### Data on density, band gap and mean nearest-neighbour distance for crystals of space group Amm2 that contain phosphorus

Calculations with r2SCAN in VASP 6.6.1 supplied the density, band gap and mean nearest-neighbour distance shown here for 10 crystals of space group Amm2 that contain phosphorus. The mean atomic mass needs no calculation beyond the formula itself.

| crystal | density (g/cm³) | mean atomic mass (u) | band gap (eV) | mean nearest-neighbour distance (Å) |
|---|---|---|---|---|
| Al2B2AsP3 | 3.1 | 30 | 0.79 | 2.1324 |
| Al4SbP3 | 3.0 | 40 | 0.66 | 2.4078 |
| Al8As5P3 | 3.2 | 43 | 1.71 | 2.4045 |
| Ga8As5P3 | 4.9 | 64 | 1.40 | 2.3967 |
| TaNbMo2P4 | 8.1 | 74 | 0.00 | 2.4756 |
| TaNbMoP3 | 8.3 | 77 | 0.00 | 2.4916 |
| In8As5P3 | 5.2 | 87 | 0.40 | 2.5921 |
| TaWMoP3 | 10.3 | 92 | 0.00 | 2.4735 |
| Ta3P2C | 10.8 | 103 | 0.00 | 2.2575 |
| In4Sb3P | 5.4 | 107 | 0.00 | 2.7056 |

Along the series Al8As5P3 1.71 eV, Ga8As5P3 1.40 eV, In8As5P3 0.40 eV, only one element changes, moving down its group, and the band gap falls at each step. Across the table, density mostly falls as band gap increases, so a larger band gap tends to mean a lower density. For Al8As5P3 (band gap 1.71 eV, density 3.2 g/cm³) and Al4SbP3 (band gap 0.66 eV, density 3.0 g/cm³), the tendency fails: the larger band gap belongs to Al8As5P3, yet its density is higher. The 4 crystals that contain arsenic have a mean band gap of 1.07 eV, the others one of 0.11 eV.